Films that contain oxygen: minimum direct gap, mean nearest-neighbour distance and surface energy

Below are the minimum direct gap, mean nearest-neighbour distance and surface energy of 16 films that contain oxygen. They were calculated with PBEsol. The program was VASP 6.6.1.

| crystal | crystal structure | film | minimum direct gap (eV) | mean nearest-neighbour distance (Å) | surface energy (J/m²) |
|---|---|---|---|---|---|
| MgTa2O6(100) | P4_2/mnm | 9.5 Å | 3.27 | 1.921 | 1.2 |
| Li2ZnGeO4(010) | C2/m | 7.3 Å | 2.31 | 1.896 | 1.3 |
| Ca2PbO4(010) | Pbam | 4.9 Å | 1.91 | 2.174 | 1.2 |
| ScZnInO4(11-20) | R3m | 5.1 Å | 1.73 | 1.963 | 1.2 |
| TaNO(110) | C2/m | 3.7 Å | 2.41 | 1.907 | 0.9 |
| Y2ScAlO6(11-20) | P-6m2 | 3.5 Å | 3.65 | 1.946 | 1.0 |
| BaO2(001) | I4/mmm | 6.9 Å | 2.29 | 1.870 | 0.3 |
| SiO2(100) | I4_1/amd | 3.5 Å | 5.13 | 1.689 | 1.0 |
| Mg2Pt3O8(0001) | R-3m | 14.5 Å | 1.30 | 2.011 | 0.7 |
| Al2O3(11-20) | R3m | 4.5 Å | 3.08 | 1.773 | 1.6 |
| Li2O(111) | antifluorite | 7.9 Å | 3.00 | 1.981 | 0.6 |
| CaMoO4(001) | I4_1/a | 8.5 Å | 3.34 | 1.874 | 0.5 |
| AlGaIn2O6(11-20) | R-3 | 5.3 Å | 1.57 | 1.911 | 0.9 |
| ScOF(010) | P2_1/c | 10.2 Å | 2.68 | 2.019 | 2.0 |
| Ga2SiGeO7(010) | Cm | 4.1 Å | 1.80 | 1.756 | 1.4 |
| AlAgO2(010) | Pna2_1 | 3.4 Å | 1.64 | 1.817 | 1.3 |

Among these crystals, the surface energy is highest for ScOF(010) (2.0 J/m²). It is lowest for BaO2(001) (0.3 J/m²). Knowing the mean nearest-neighbour distance of a crystal here says little about its surface energy.